Table of mean nearest-neighbour distance and formation energy for crystals that contain tellurium

The table below lists the mean nearest-neighbour distance and formation energy of 12 crystals that contain tellurium, all calculated with PBE+D3(BJ) in VASP 6.6.1.

```
crystal,structure,mean nearest-neighbour distance (Å),formation energy (eV/atom)
ReMo3Te4S4,Pm,2.50,-0.5031
InSbTe2Se,C2/m,2.93,-0.2460
GeSnSb4Te8,Cm,2.98,-0.1422
VMoTe3S,P3m1,2.59,-0.4420
TiPtTe2Se2,Pm,2.58,-0.5886
Ga4Te3Se3,Cm,2.63,-0.2481
Zr2TeSe2S,Pm,2.65,-1.2944
SbAsTe2Se,C2/m,2.83,-0.1137
Mo4Te4Se3S,P3m1,2.59,-0.4774
Sn2Te3Se,Cm,2.91,-0.1853
ScTaTe2Se2,P-6m2,2.73,-0.7050
GaIn2Te4,P3m1,2.79,-0.1941
```

Crystals with a higher formation energy mostly have a larger mean nearest-neighbour distance as well. VMoTe3S and ScTaTe2Se2 go against this. Although VMoTe3S has the higher formation energy of the two, -0.4420 eV/atom against -0.7050 eV/atom, its mean nearest-neighbour distance is smaller, 2.59 Å against 2.73 Å.

The mean formation energy is -0.6792 eV/atom for the 4 crystals that contain sulfur and -0.3029 eV/atom for those that do not. Of the crystals in the table, SbAsTe2Se has the highest formation energy, at -0.1137 eV/atom, and Zr2TeSe2S has the lowest formation energy, at -1.2944 eV/atom.